We report the degree of spin polarisation near the Fermi level, density of states near the Fermi level and net spin moment per atom of 7 crystals that contain iron, calculated at the vdW-DF-C09 level with SIESTA 5.4.2. Geometry relaxation had been carried out with PBEsol before these calculations. Mean atomic mass is derived from composition, not from the calculations.

```
crystal	structure	degree of spin polarisation (%)	mean atomic mass (u)	DOS within 0.2 eV of the Fermi level (states/eV per atom)	net moment per atom (μB)
LaFeO3	cubic perovskite	64.1	49	0.477	0.543
Ta2MnFe	P4/mmm	57.6	118	0.660	0.181
Ti2MnFe	P4/mmm	27.9	52	0.667	0.129
FeGe	P6/mmm	55.4	64	0.770	0.643
FePt3	Cu3Au type	36.7	160	1.127	1.053
FeCo7	P4/mmm	58.5	59	1.153	1.707
Fe6NiAg	P-6m2	19.9	63	1.497	1.344
```

Crystals with a larger net spin moment per atom tend to have a higher density of states near the Fermi level as well. An exception is LaFeO3, whose net spin moment per atom of 0.543 μB exceeds that of Ti2MnFe (0.129 μB), yet whose density of states near the Fermi level (0.477 states/eV per atom) is lower than that of Ti2MnFe (0.667 states/eV per atom). We find the smallest net spin moment per atom for Ti2MnFe, 0.129 μB, and the largest for FeCo7, 1.707 μB.